## Ionisation energy and electron affinity of single layers that contain tellurium

For 10 single layers that contain tellurium, the ionisation energy and electron affinity were obtained from PBE calculations in GPAW with local orbitals and are collected in the following table.

| crystal | ionisation energy (eV) | electron affinity (eV) |
|---|---|---|
| WTeSe | 4.67 | 3.5 |
| Sb2Te3 | 4.75 | 4.0 |
| MoTe2 | 4.80 | 3.8 |
| WMoTe2Se2 | 4.81 | 3.6 |
| GeBiSbTe4 | 4.86 | 4.0 |
| Mo3Te4Se2 | 4.90 | 3.7 |
| SnBiSbTe4 | 4.91 | 4.1 |
| In2BiSbTe6 | 5.00 | 4.9 |
| Ti2Te3Se | 5.17 | 5.1 |
| TiTeSe | 5.41 | 5.3 |

A tendency for the ionisation energy to be higher in crystals whose electron affinity is larger can be seen in the table. This tendency does not hold for Sb2Te3 and Mo3Te4Se2. Although Sb2Te3 has the larger electron affinity of the two (4.0 eV against 3.7 eV), its ionisation energy, 4.75 eV, is lower than that of Mo3Te4Se2, 4.90 eV. The lowest ionisation energy is obtained for WTeSe, with 4.67 eV, and the highest for TiTeSe, with 5.41 eV.